# Calculated values of minimum optical phonon frequency, density and maximum zone-centre phonon frequency without LO shift for crystals that contain aluminium

Calculations with MACE-MPA-0, performed in MACE 0.3.16, yield the minimum optical phonon frequency, density and maximum zone-centre phonon frequency without LO shift of the 12 crystals that contain aluminium listed below.

| crystal | structure | min. optical phonon at Γ (cm⁻¹) | density (g/cm³) | max. phonon at Γ, no LO shift (cm⁻¹) |
|---|---|---|---|---|
| Al2Ir | I4/mmm | 185.22 | 9.51 | 437 |
| Al6Co2RhRu3 | P2/m | 124.28 | 7.30 | 367 |
| NbAl2Ni | I-4m2 | 123.14 | 5.72 | 354 |
| ScAl2InS6 | R3 | 90.59 | 3.43 | 332 |
| Al2GaBAs4 | Pmm2 | 72.95 | 4.28 | 417 |
| Al5CoAg | Cm | 61.01 | 4.71 | 315 |
| Ta4Al11Rh | C222 | 57.30 | 7.58 | 376 |
| ZnAlC | half-Heusler | 52.57 | 4.74 | 224 |
| LaAl3O6 | P3m1 | 37.77 | 4.33 | 780 |
| LaAl2BiO6 | I-42m | −120.31 | 7.39 | 711 |
| ScAl2BiO6 | R32 | −217.51 | 6.40 | 732 |
| YSc2AlO6 | P4/mmm | −282.95 | 3.80 | 604 |

No systematic dependence of the density on the minimum optical phonon frequency can be discerned among the crystals listed. The density ranges from 3.43 g/cm³ for ScAl2InS6 to 9.51 g/cm³ for Al2Ir. A mean density of 4.54 g/cm³ is found for the 3 crystals that contain scandium, and one of 6.17 g/cm³ for the rest.

A negative entry in the table is to be read as an imaginary frequency. It follows that the corresponding structure does not represent a stable form.